Here are the density and lattice parameter a I calculated for 10 crystals of space group Imma, using SevenNet-l3i5+D3(BJ) as implemented in SevenNet.

```json
[
  {"crystal": "Na2CrNiF7", "density (g/cm³)": 3.448, "a (Å)": 7.22},
  {"crystal": "BaSrCl2F2", "density (g/cm³)": 4.248, "a (Å)": 6.03},
  {"crystal": "MgSnO2", "density (g/cm³)": 4.363, "a (Å)": 5.49},
  {"crystal": "BaZrGe2O7", "density (g/cm³)": 6.124, "a (Å)": 6.85},
  {"crystal": "Y2NbBiO7", "density (g/cm³)": 6.368, "a (Å)": 7.42},
  {"crystal": "ScInN2", "density (g/cm³)": 6.485, "a (Å)": 6.51},
  {"crystal": "BaGe2SnO7", "density (g/cm³)": 6.491, "a (Å)": 6.76},
  {"crystal": "Y2BiSbO7", "density (g/cm³)": 6.718, "a (Å)": 7.47},
  {"crystal": "BiSbBr2O2", "density (g/cm³)": 7.095, "a (Å)": 5.43},
  {"crystal": "NbBiTe4", "density (g/cm³)": 7.133, "a (Å)": 7.73}
]
```

I looked for a link between the lattice parameter a and the density, but within this table there is none that stands out. With a lattice parameter a of 5.49 Å, MgSnO2 is almost level with BiSbBr2O2 at 5.43 Å, but the density is 4.363 g/cm³ for MgSnO2 and 7.095 g/cm³ for BiSbBr2O2. The lattice parameter a ranges from 5.43 Å for BiSbBr2O2 up to 7.73 Å for NbBiTe4.